**Table of density and volume per atom for crystals of space group P4mm that contain silicon**

The following values of density and volume per atom were obtained from PBE calculations in the unnamed code for 11 crystals of space group P4mm that contain silicon. The column of mean atomic mass requires no calculation, as it is determined by the formula.

<table>
<tr><th>crystal</th><th>mean atomic mass (u)</th><th>density (g/cm³)</th><th>volume per atom (Å³)</th></tr>
<tr><td>LiHf3Si</td><td>114.10</td><td>7.743</td><td>24.5</td></tr>
<tr><td>Si2Sn5</td><td>92.82</td><td>5.955</td><td>25.9</td></tr>
<tr><td>IrRuSi3</td><td>75.51</td><td>7.269</td><td>17.2</td></tr>
<tr><td>Ta2SiO3</td><td>73.00</td><td>9.809</td><td>12.4</td></tr>
<tr><td>Y2SiSe</td><td>71.22</td><td>5.019</td><td>23.6</td></tr>
<tr><td>HfCuSi3</td><td>65.26</td><td>6.512</td><td>16.6</td></tr>
<tr><td>Ni2Si</td><td>48.49</td><td>6.649</td><td>12.1</td></tr>
<tr><td>WSi2C3</td><td>46.01</td><td>4.964</td><td>15.4</td></tr>
<tr><td>ZrSi3N3</td><td>31.07</td><td>2.865</td><td>18.0</td></tr>
<tr><td>MgSi3N</td><td>24.51</td><td>2.838</td><td>14.3</td></tr>
<tr><td>Si4B5F</td><td>18.54</td><td>1.889</td><td>16.3</td></tr>
</table>

Among these crystals, the density of Ta2SiO3 is the highest, at 9.809 g/cm³. That of Si4B5F is the lowest, at 1.889 g/cm³. On the whole, a higher mean atomic mass goes together with a higher density in this table.

The tendency does not hold for every pair. For Si2Sn5, the mean atomic mass is higher than for Ta2SiO3 (92.82 u and 73.00 u), but the density is lower (5.955 g/cm³ and 9.809 g/cm³). The lower density of Si2Sn5 compared with Ta2SiO3 arises because its atoms occupy more room (25.9 Å³ against 12.4 Å³ per atom). This outweighs their greater mass.